Ionisation energy, minimum direct gap and mean nearest-neighbour distance for a set of films with (11-20) faces

Below are the ionisation energy, minimum direct gap and mean nearest-neighbour distance of 16 films with (11-20) faces. They come from r2SCAN calculations in VASP 6.6.1.

| crystal | crystal structure | film | ionisation energy (eV) | minimum direct gap (eV) | mean nearest-neighbour distance (Å) |
|---|---|---|---|---|---|
| KYS2(11-20) | R-3m | 8.1 Å | 4.90 | 2.91 | 2.7616 |
| ScAlN2(11-20) | P3m1 | 10.0 Å | 4.36 | 2.62 | 1.9036 |
| LaCuO2(11-20) | R-3m | 7.7 Å | 3.71 | 2.40 | 1.9212 |
| SrGeTeO6(11-20) | P312 | 7.6 Å | 7.00 | 2.13 | 1.9105 |
| Pb3Se2S(11-20) | P-3m1 | 4.3 Å | 4.94 | 2.05 | 2.7716 |
| AlGa3InP5(11-20) | R3m | 7.8 Å | 5.66 | 1.90 | 2.3497 |
| InSb(11-20) | wurtzite | 4.6 Å | 5.23 | 1.61 | 2.7877 |
| Ga4CdSb4S(11-20) | R3m | 8.6 Å | 4.98 | 1.37 | 2.5581 |
| ScBN2(11-20) | P3m1 | 9.1 Å | 2.60 | 1.32 | 1.6034 |
| InBP2(11-20) | P3m1 | 7.2 Å | 5.02 | 1.22 | 2.0887 |
| In2AsP(11-20) | R3m | 10.6 Å | 5.24 | 1.19 | 2.5707 |
| Al3GaBiAs3(11-20) | R3m | 10.3 Å | 4.88 | 1.06 | 2.4785 |
| GaIn2Sb2As(11-20) | P3m1 | 8.8 Å | 4.87 | 1.06 | 2.6453 |
| Al3AsPN(11-20) | P3m1 | 5.5 Å | 5.44 | 1.04 | 2.1011 |
| Al2InAs3(11-20) | P3m1 | 6.2 Å | 5.51 | 0.85 | 2.4675 |
| BaAgAs(11-20) | P6_3/mmc | 9.0 Å | 3.42 | 0.69 | 2.8009 |

The largest minimum direct gap in the table belongs to KYS2(11-20) (2.91 eV). The smallest minimum direct gap belongs to BaAgAs(11-20) (0.69 eV). Mean nearest-neighbour distance and minimum direct gap vary without a clear pattern across the table. The mean minimum direct gap is 0.98 eV among the 6 crystals that contain arsenic and 1.95 eV among the remaining ones.